# Defect formation energy, outward shift of the neighbours and maximum shift of a host atom in a set of point defects in crystals that contain potassium

This table presents the defect formation energy, outward shift of the neighbours and maximum shift of a host atom of 16 point defects in crystals that contain potassium. The values were computed with SevenNet-0 using SevenNet 0.13.0.

\begin{tabular}{lrrrrr}
\hline
crystal & crystal structure & defect & defect formation energy (eV) & mean outward shift of neighbours (Å) & max. shift of a host atom (Å) \\
\hline
K2SnO3 & Pnma & Sn vacancy, cell of 23 atoms & 7.8 & 0.56 & 1.835 \\
KNbO3 & P4mm & O vacancy (6-fold site), cell of 29 atoms & 4.1 & 0.49 & 0.494 \\
KLiTe & P4/nmm & Te vacancy, −1\% biaxial strain in the (001) plane, cell of 23 atoms & 2.2 & 0.34 & 0.363 \\
K2NbSbO6 & Pmm2 & O vacancy (site 3 of 5), cell of 29 atoms & 3.5 & 0.21 & 0.306 \\
KAgMo2C2 & P-6m2 & Mo vacancy, cell of 23 atoms & 2.7 & 0.20 & 0.200 \\
KNa4Cl5 & Immm & Cl vacancy (site 3 of 3), cell of 29 atoms & 2.6 & 0.15 & 0.265 \\
KBa2Nb3O9 & P-3m1 & O vacancy (site 1 of 2), cell of 29 atoms & 5.6 & 0.12 & 0.117 \\
KCl & Immm & K vacancy, −1\% biaxial strain in the (110) plane, cell of 31 atoms & -0.6 & 0.12 & 0.135 \\
K3CO3F & R-3c & F vacancy, cell of 31 atoms & 5.1 & 0.11 & 0.111 \\
K4I3Cl & Pm-3m & K vacancy (next to 2 Cl and 4 I), cell of 31 atoms & 2.3 & 0.10 & 0.379 \\
K2PtH6 & Fm-3m & K vacancy, cell of 35 atoms & 2.0 & 0.02 & 0.029 \\
K3Ta2NbO9 & P4/mmm & Nb-on-Ta antisite, cell of 30 atoms & 1.1 & 0.01 & 0.070 \\
K2TaNbO6 & Fm-3m & Ta-on-Nb antisite, cell of 40 atoms & -1.2 & -0.01 & 0.009 \\
KLiTa2O6 & C2 & Ta vacancy (site 1 of 2), cell of 29 atoms & 15.4 & -0.01 & 1.259 \\
KPt2S3 & R-3m & K vacancy, cell of 23 atoms & 1.9 & -0.02 & 0.086 \\
KNaSb2O6 & R3 & Na-on-K antisite, cell of 40 atoms & 0.1 & -0.05 & 0.074 \\
\hline
\end{tabular}

At the upper end of the range of defect formation energies stands the Ta vacancy in KLiTa2O6 with 15.4 eV, and at the lower end the Ta-on-Nb antisite in K2TaNbO6 with −1.2 eV. A higher defect formation energy is usually accompanied by a larger maximum shift of a host atom in this table. Not every crystal fits. The O vacancy in KBa2Nb3O9 has a higher defect formation energy than the K vacancy in K4I3Cl (5.6 eV against 2.3 eV), but a smaller maximum shift of a host atom (0.117 Å against 0.379 Å). All defects considered are neutral, with energies given for atoms exchanged with the pure elements.